# Table of Young's modulus and refractive index for crystals that contain barium

Calculations with PBEsol in the unnamed plane-wave code gave the Young's modulus and refractive index of the 15 crystals that contain barium shown below.

```
crystal,structure,Young's modulus (GPa),long-wavelength refractive index
Ba2TiPbO6,Fm-3m,214.54,2.469
Ba4SrO5,I4/m,102.27,2.056
Ba2TaAsO6,Fm-3m,195.48,2.487
BaZr2SnO6,Pmm2,167.05,2.332
Ba3TiSn2O9,P-3m1,250.71,2.272
Ba2SrTi3O9,P-3m1,287.14,2.568
Ba2ZrSnO6,P4/mmm,241.10,2.190
BaZrO3,cubic perovskite,244.98,2.221
Ba4Cl5F3,Pm,31.56,1.757
Ba2Ag2O3,C2/m,46.67,2.169
Ba2Cu2O3,C2/m,48.19,2.155
Ba3Zr2HfO9,P-3m1,250.77,2.209
Ba4CaO5,I4/m,100.85,2.069
Ba2SrO3,Cmcm,88.61,2.120
BaMgSO,Cmcm,88.24,2.144
```

At the two ends of the range in Young's modulus stand Ba2SrTi3O9, with 287.14 GPa, and Ba4Cl5F3, with 31.56 GPa. A higher Young's modulus generally goes with a higher refractive index. Ba4SrO5 and Ba2Ag2O3 depart from this. Ba4SrO5 has the higher Young's modulus (102.27 GPa against 46.67 GPa), yet its refractive index is lower (2.056 against 2.169).